## Tabulated mean nearest-neighbour distance and surface energy of films that contain calcium

Calculations with r2SCAN+rVV10 in the unnamed plane-wave code provided the mean nearest-neighbour distance and surface energy of 10 films that contain calcium, which are listed in the table below.

```
crystal             crystal structure    film  mean nearest-neighbour distance (Å)  surface energy (J/m²)
Ca4As2O(100)                   I4/mmm  11.2 Å                                 2.55                  1.150
Ca4P2O(100)                    I4/mmm  11.3 Å                                 2.50                  1.147
Ca2SnO4(100)                     Pbam  11.5 Å                                 2.12                  1.933
BaSrCa2Sb2O(100)                 I4mm  12.0 Å                                 2.76                  1.084
Ca2PtO4(100)                     Pbam  14.3 Å                                 2.10                  2.226
Ca3Ag3SbAs2(10-10)              P-62m   6.2 Å                                 2.75                  1.158
Ca2PbO4(010)                     Pbam  19.8 Å                                 2.20                  1.404
CaSnO3(11-20)                     R-3  11.0 Å                                 2.08                  1.475
CaClF(11-20)                 P6_3/mmc   5.9 Å                                 2.37                  0.794
Sr2Ca2BiSbO(100)                 I4mm  11.9 Å                                 2.74                  1.105
```

Of all entries, Ca2PtO4(100) shows the highest surface energy and CaClF(11-20) the lowest, with values of 2.226 J/m² and 0.794 J/m². Crystals with a larger mean nearest-neighbour distance tend to have a lower surface energy. The trend does not hold for Ca3Ag3SbAs2(10-10) and CaClF(11-20). Although the mean nearest-neighbour distance of Ca3Ag3SbAs2(10-10) is larger, at 2.75 Å compared with 2.37 Å, its surface energy is higher: 1.158 J/m² against 0.794 J/m². Ca2PtO4(100) and CaSnO3(11-20) differ little in mean nearest-neighbour distance (2.10 Å and 2.08 Å) but markedly in surface energy (2.226 J/m² and 1.475 J/m²).